Below are the density and mean nearest-neighbour distance of 10 crystals that contain tantalum. They were calculated, not measured. The method was PBEsol, and the program was VASP 6.6.1. The mean atomic mass was taken from the formula. The calculations do not affect it.

| crystal | structure | density (g/cm³) | mean nearest-neighbour distance (Å) | mean atomic mass (u) |
|---|---|---|---|---|
| Ta6AlPt | P-4m2 | 16.00 | 2.634 | 163 |
| TaC | R3m | 11.64 | 2.069 | 96 |
| TaVIr2 | P4/mmm | 17.61 | 2.659 | 154 |
| Zr2TaNbN4 | P2_1/m | 9.61 | 2.207 | 64 |
| K3Ta3B2O12 | P-62m | 5.52 | 1.843 | 44 |
| Ta2Fe2BiSb | P-4m2 | 12.70 | 2.569 | 134 |
| RbTaBr3 | P6_3/mmc | 5.79 | 2.840 | 101 |
| Li2TaSbS6 | R3 | 4.44 | 2.417 | 51 |
| Ta2Co9Mo | R-3m | 12.04 | 2.452 | 82 |
| Ta4Ru2C3N3 | P-62m | 13.20 | 2.187 | 84 |

The density and the mean atomic mass tend to rise together. This holds for most, though not necessarily all, entries. An exception appears with Ta2Co9Mo and RbTaBr3. With 12.04 g/cm³, Ta2Co9Mo has the higher density, while RbTaBr3 has 5.79 g/cm³. The mean atomic mass of Ta2Co9Mo, 82 u, is lower than the 101 u of RbTaBr3.

Despite heavier atoms, RbTaBr3 has the lower density. This follows from its volume per atom of 29.024 Å³. The corresponding value for Ta2Co9Mo is 11.360 Å³. The volume ratio exceeds the mass ratio. The density ranges from 4.44 g/cm³ for Li2TaSbS6 to 17.61 g/cm³ for TaVIr2.